# Crystals that contain magnesium: volume per atom, longitudinal speed of sound and minimum direct gap

For 9 crystals that contain magnesium, the volume per atom, longitudinal speed of sound and minimum direct gap given below were calculated with PBE, using VASP.

\begin{tabular}{lrrrr}
\hline
crystal & structure & volume per atom (Å³) & longitudinal speed of sound (km/s) & minimum direct gap (eV) \\
\hline
Mg5ZnO6 & Cmmm & 9.7 & 8.599 & 3.6 \\
Mg4ZnO5 & I4/m & 9.7 & 8.428 & 3.6 \\
MgAlInO4 & R3m & 11.5 & 7.206 & 2.7 \\
MgIn4CdO8 & F-43m & 13.9 & 5.614 & 1.4 \\
Mg2PCl & P3m1 & 22.0 & 5.614 & 1.8 \\
CaMg7Si4 & P-43m & 22.5 & 7.173 & 0.4 \\
MgPb2SeS2 & Immm & 25.0 & 3.586 & 1.4 \\
Mg5Se3S2 & I-4m2 & 25.3 & 5.118 & 2.7 \\
MgCd2Te3 & I-4m2 & 35.6 & 3.269 & 1.1 \\
\hline
\end{tabular}

Mg5ZnO6 has the highest longitudinal speed of sound in the table, 8.599 km/s. The lowest value, 3.269 km/s, belongs to MgCd2Te3. In general, the volume per atom is smaller where the longitudinal speed of sound is higher. CaMg7Si4 and MgIn4CdO8 are one exception. CaMg7Si4 has the higher longitudinal speed of sound of the two, 7.173 km/s compared with 5.614 km/s, while its volume per atom, 22.5 Å³, is larger than that of MgIn4CdO8, 13.9 Å³. The longitudinal speed of sound of MgAlInO4 (7.206 km/s) is close to that of CaMg7Si4 (7.173 km/s). Their volume per atom, however, differs clearly, at 11.5 Å³ and 22.5 Å³. The mean longitudinal speed of sound is 7.462 km/s for the 4 crystals that contain oxygen and 4.952 km/s for the rest.

It cannot be inferred from these calculations that all of the crystals are obtainable in practice, and some have so far been proposed only theoretically.